**Computed mean nearest-neighbour distance and density for crystals that contain manganese**

The table below holds the mean nearest-neighbour distance and density of 12 crystals that contain manganese, obtained from MACE-MPA-0 calculations performed in MACE. The mean atomic mass is not a calculated result but follows from the chemical formula.

| crystal | mean atomic mass (u) | mean nearest-neighbour distance (Å) | density (g/cm³) |
|---|---|---|---|
| MnPt (CsCl type) | 125.01 | 2.70 | 13.732 |
| Mn3W3B4 (Amm2) | 75.96 | 2.10 | 12.592 |
| MnMo (Cmmm) | 75.44 | 2.58 | 9.112 |
| Mn2CuAuSb2 (Cm) | 102.32 | 2.67 | 8.159 |
| Mn3InC (Pm-3m) | 58.33 | 2.16 | 7.638 |
| Ba2MnMoO6 (I4/mmm) | 52.15 | 2.18 | 5.986 |
| MnCrSe2 (Imm2) | 66.22 | 2.67 | 5.663 |
| MnAl2Ni (P4/mmm) | 41.90 | 2.53 | 5.502 |
| MnZnTe2 (Cm) | 93.88 | 2.72 | 4.965 |
| MnZnSe2 (P3m1) | 69.56 | 2.51 | 4.631 |
| Li2NbMnO4 (Imma) | 28.21 | 2.09 | 4.448 |
| CaMnO3 (Pnma) | 28.60 | 2.02 | 4.344 |

At the extremes of density lie MnPt, with 13.732 g/cm³, and CaMnO3, with 4.344 g/cm³. In most cases, the density is higher where the mean atomic mass is higher. The trend does not hold for MnZnTe2 and Mn3InC. Although the mean atomic mass of MnZnTe2 is higher (93.88 u versus 58.33 u), its density, 4.965 g/cm³, is lower than that of Mn3InC, 7.638 g/cm³. Although the atoms of MnZnTe2 are heavier than those of Mn3InC, each takes up more volume (31.40 Å³ against 12.68 Å³), and this accounts for the lower density of MnZnTe2. Likewise, MnZnSe2 combines a higher mean atomic mass than Ba2MnMoO6 (69.56 u vs. 52.15 u) with a lower density (4.631 g/cm³ vs. 5.986 g/cm³). Heavier atoms would raise the density of MnZnSe2, but they occupy 24.94 Å³ each, compared with 14.47 Å³ in Ba2MnMoO6. The larger volume per atom makes MnZnSe2 the less dense of the two. A mean density of 4.926 g/cm³ is found for the 3 crystals that contain oxygen, against 7.999 g/cm³ for all others.